# Table of density, mean nearest-neighbour distance and formation energy for crystals of space group C2/m

The table lists the density, mean nearest-neighbour distance and formation energy of 9 crystals of space group C2/m, calculated with PBEsol in the unnamed plane-wave code. The mean atomic mass is derived from the composition and does not depend on the calculations.

| crystal | mean atomic mass (u) | density (g/cm³) | mean nearest-neighbour distance (Å) | formation energy (eV/atom) |
|---|---|---|---|---|
| Li4NbAu3O8 | 52.5 | 7.602 | 2.0358 | -1.263 |
| YGa6InN8 | 45.9 | 7.181 | 2.0728 | -0.237 |
| Mg5Cu2O7 | 25.8 | 4.602 | 2.0880 | -2.096 |
| HfTa2NbC4 | 85.2 | 12.584 | 2.2224 | -0.775 |
| RuOs3P8 | 76.6 | 8.781 | 2.2739 | -0.629 |
| SrZrNi4P4 | 53.8 | 6.538 | 2.3460 | -0.920 |
| AlWSe4 | 87.8 | 7.040 | 2.4579 | -0.454 |
| VCr2As2I2 | 79.8 | 5.919 | 2.5459 | -0.016 |
| CaAu2Sn2 | 134.3 | 9.310 | 2.8246 | -0.519 |

In this set, Li4NbAu3O8 has the smallest mean nearest-neighbour distance, 2.0358 Å, and CaAu2Sn2 the largest, 2.8246 Å. Crystals with a larger mean nearest-neighbour distance mostly have a higher mean atomic mass as well. The tendency fails for Mg5Cu2O7 and Li4NbAu3O8. Although Mg5Cu2O7 has the larger mean nearest-neighbour distance, 2.0880 Å against 2.0358 Å, its mean atomic mass of 25.8 u is lower than the 52.5 u of Li4NbAu3O8.